**Calculated distance to the site's neighbours and change in volume per atom of phosphorus-doped crystals**

The table below lists 10 phosphorus-doped crystals with their distance to the site's neighbours and change in volume per atom. All values were calculated with SevenNet-0 in SevenNet.

```
crystal      crystal structure                     defect  mean distance to neighbours (Å)  change in volume (%)
NiAsSe                   P2_13  P-doped, cell of 24 atoms                             2.35                 -0.91
Bi2SeO2                 I4/mmm  P-doped, cell of 25 atoms                             3.55                 -0.78
Ga3In3SbAs5               P3m1  P-doped, cell of 48 atoms                             2.50                 -0.63
Si5C                     P-6m2  P-doped, cell of 36 atoms                             2.30                 -0.58
Si7Sn                    I-42m  P-doped, cell of 32 atoms                             2.36                 -0.22
TiSiC2                    P3m1  P-doped, cell of 48 atoms                             2.40                  1.13
SiCO4                   I4_1md  P-doped, cell of 24 atoms                             1.59                  1.40
Si5SnC6                   P3m1  P-doped, cell of 48 atoms                             2.30                  1.62
Zr5Al2C3                  R-3m  P-doped, cell of 30 atoms                             2.52                  2.52
HfN                  rock salt  P-doped, cell of 32 atoms                             2.41                  3.17
```

P-doped Bi2SeO2 comes out on top in distance to the site's neighbours, at 3.55 Å, while P-doped SiCO4 sits at the bottom with 1.59 Å. Sorting by change in volume per atom does not bring any clear order into distance to the site's neighbours for this set. Crystals that contain silicon (5 of them) have a mean distance to the site's neighbours of 2.19 Å, whereas the other crystals average 2.67 Å.